Crystals that contain bromine: elastic constant C12, effective electron mass, maximum zone-centre phonon frequency without LO shift and band gap

This table contains the elastic constant C12, effective electron mass, maximum zone-centre phonon frequency without LO shift and band gap of 9 crystals that contain bromine. All values were obtained from calculations with PBEsol in SIESTA.

| crystal | C12 (GPa) | electron mass (mₑ) | max. phonon at Γ, no LO shift (cm⁻¹) | band gap (eV) |
|---|---|---|---|---|
| Li4BrCl3 (R-3m) | 17 | 0.40 | 415.76 | 5.136 |
| CsKBr2 (P-3m1) | 13 | 0.37 | 130.12 | 4.404 |
| Na4LiBr5 (I4/mmm) | 20 | 0.32 | 270.60 | 4.217 |
| Sr2H2BrCl (P4mm) | 23 | 0.56 | 939.75 | 3.932 |
| La2Br3F3 (P-6) | 39 | 1.32 | 347.02 | 3.515 |
| La2I3Br3 (P-6) | 15 | 1.79 | 148.00 | 2.535 |
| Li4BrN (R-3m) | 28 | 0.40 | 637.31 | 1.778 |
| Ca2PBr (R-3m) | 22 | 0.47 | 262.94 | 1.528 |
| Ba2PBr (R-3m) | 19 | 0.45 | 218.65 | 1.381 |

Among these crystals, the elastic constant C12 is highest for La2Br3F3 (39 GPa) and lowest for CsKBr2 (13 GPa). In most cases, a higher maximum zone-centre phonon frequency without LO shift is accompanied by a higher elastic constant C12. Compared with Ca2PBr, Li4BrCl3 has the higher maximum zone-centre phonon frequency without LO shift (415.76 cm⁻¹ against 262.94 cm⁻¹) and nevertheless the lower elastic constant C12 (17 GPa against 22 GPa), contrary to the tendency. As is common for PBEsol, the calculated band gaps are typically smaller than the measured values.